Data for point defects in crystals that contain tantalum: defect formation energy, maximum shift of a host atom and outward shift of the neighbours

The table below lists the defect formation energy, maximum shift of a host atom and outward shift of the neighbours of 8 point defects in crystals that contain tantalum, as calculated with PBE in the unnamed plane-wave code.

\begin{tabular}{lrrrrr}
\hline
crystal & crystal structure & defect & defect formation energy (eV) & max. shift of a host atom (Å) & mean outward shift of neighbours (Å) \\
\hline
Ta2CN & P3m1 & C vacancy, cell of 35 atoms & 0.44 & 0.53 & -0.2 \\
TaAsBr & – & As vacancy, sheet, cell of 35 atoms & 1.22 & 0.38 & -0.1 \\
Ta3SiGe5 & C2 & Ge vacancy (next to 5 Ge and 5 Ta), cell of 26 atoms & 1.21 & 0.19 & 0.0 \\
Ti3TaSi3Ge & Pmm2 & Ta-on-Ge antisite, cell of 32 atoms & 0.81 & 0.21 & 0.0 \\
ScTaFe3Pt3 & P-4m2 & Fe-on-Pt antisite (next to 4 Fe, 4 Pt and 4 Sc), −1\% biaxial strain in the (001) plane, cell of 32 atoms & 1.74 & 0.04 & 0.0 \\
TaVC2 & R-3m & Ta vacancy, cell of 27 atoms & 4.18 & 0.15 & 0.0 \\
Ta3Ge & Pm-3n & Ge vacancy, cell of 31 atoms & 3.71 & 0.02 & 0.0 \\
Ba2TiTaO6 & P4/mmm & O vacancy (next to 1 Ta and 1 Ti), cell of 29 atoms & 6.26 & 0.04 & 0.0 \\
\hline
\end{tabular}

A larger maximum shift of a host atom tends to go with a lower defect formation energy in this table. An exception is found in the Ta vacancy in TaVC2 and the Fe-on-Pt antisite in ScTaFe3Pt3: the Ta vacancy in TaVC2 has the larger maximum shift of a host atom of the two (0.15 Å against 0.04 Å), yet its defect formation energy is higher than that of the Fe-on-Pt antisite in ScTaFe3Pt3 (4.18 eV against 1.74 eV). The lowest defect formation energy is obtained for the C vacancy in Ta2CN, with 0.44 eV, and the highest for the O vacancy in Ba2TiTaO6, with 6.26 eV.

Only neutral defects were considered, and the pure elements were taken as the source and sink of the exchanged atoms.